**Calculated shear modulus, mean nearest-neighbour distance and bulk modulus of crystals that contain silver**

For 16 crystals that contain silver, the shear modulus, mean nearest-neighbour distance and bulk modulus have been calculated with PET-OMAD-S, using UPET 0.3.1. The results are collected in the table below.

```json
[
  {"crystal": "TiAgPtRu", "structure": "F-43m", "shear modulus (GPa)": 26.63, "mean nearest-neighbour distance (Å)": 2.689, "bulk modulus (GPa)": 204},
  {"crystal": "TiTaAg2", "structure": "P-6m2", "shear modulus (GPa)": 39.62, "mean nearest-neighbour distance (Å)": 2.801, "bulk modulus (GPa)": 137},
  {"crystal": "InAg2Au", "structure": "P3m1", "shear modulus (GPa)": 25.05, "mean nearest-neighbour distance (Å)": 2.869, "bulk modulus (GPa)": 100},
  {"crystal": "Hf2CdAg", "structure": "P4mm", "shear modulus (GPa)": 43.21, "mean nearest-neighbour distance (Å)": 2.947, "bulk modulus (GPa)": 97},
  {"crystal": "MgAlAg2", "structure": "Heusler", "shear modulus (GPa)": 25.59, "mean nearest-neighbour distance (Å)": 2.786, "bulk modulus (GPa)": 85},
  {"crystal": "InCuAgSn", "structure": "Pm", "shear modulus (GPa)": 12.68, "mean nearest-neighbour distance (Å)": 2.701, "bulk modulus (GPa)": 68},
  {"crystal": "GaAgTeSe", "structure": "P3m1", "shear modulus (GPa)": 13.16, "mean nearest-neighbour distance (Å)": 2.752, "bulk modulus (GPa)": 66},
  {"crystal": "Ag2Te", "structure": "P2_1/c", "shear modulus (GPa)": 16.14, "mean nearest-neighbour distance (Å)": 2.829, "bulk modulus (GPa)": 66},
  {"crystal": "Ag6AsPS8", "structure": "Pm", "shear modulus (GPa)": 15.09, "mean nearest-neighbour distance (Å)": 2.268, "bulk modulus (GPa)": 52},
  {"crystal": "NaAg4Sb2", "structure": "R-3m", "shear modulus (GPa)": 13.55, "mean nearest-neighbour distance (Å)": 2.858, "bulk modulus (GPa)": 43},
  {"crystal": "Li2AgBi", "structure": "Pm-3m", "shear modulus (GPa)": 10.95, "mean nearest-neighbour distance (Å)": 2.797, "bulk modulus (GPa)": 42},
  {"crystal": "LiIn2AgSe4", "structure": "I-4", "shear modulus (GPa)": 14.29, "mean nearest-neighbour distance (Å)": 2.557, "bulk modulus (GPa)": 40},
  {"crystal": "K3AgCl4", "structure": "Pm-3m", "shear modulus (GPa)": 11.11, "mean nearest-neighbour distance (Å)": 3.008, "bulk modulus (GPa)": 27},
  {"crystal": "K4Ag2AsP", "structure": "C2/m", "shear modulus (GPa)": 12.75, "mean nearest-neighbour distance (Å)": 2.903, "bulk modulus (GPa)": 22},
  {"crystal": "Cs2InAgI6", "structure": "P4/mmm", "shear modulus (GPa)": 9.23, "mean nearest-neighbour distance (Å)": 3.120, "bulk modulus (GPa)": 20},
  {"crystal": "RbAg2I3", "structure": "Cmcm", "shear modulus (GPa)": 6.09, "mean nearest-neighbour distance (Å)": 2.967, "bulk modulus (GPa)": 11}
]
```

Of the crystals in the table, Hf2CdAg has the highest shear modulus, at 43.21 GPa, and RbAg2I3 the lowest, at 6.09 GPa. The table shows a tendency for bulk modulus and shear modulus to increase together, though not without exceptions.

One departure from the trend concerns InCuAgSn and LiIn2AgSe4. With a bulk modulus of 68 GPa, InCuAgSn lies above LiIn2AgSe4 at 40 GPa, but its shear modulus, 12.68 GPa, is lower than that of LiIn2AgSe4, 14.29 GPa. The tendency is not followed by Li2AgBi and K4Ag2AsP either. For Li2AgBi the bulk modulus is 42 GPa and for K4Ag2AsP it is 22 GPa, so that Li2AgBi has the higher bulk modulus. Its shear modulus, however, is lower: 10.95 GPa for Li2AgBi against 12.75 GPa for K4Ag2AsP.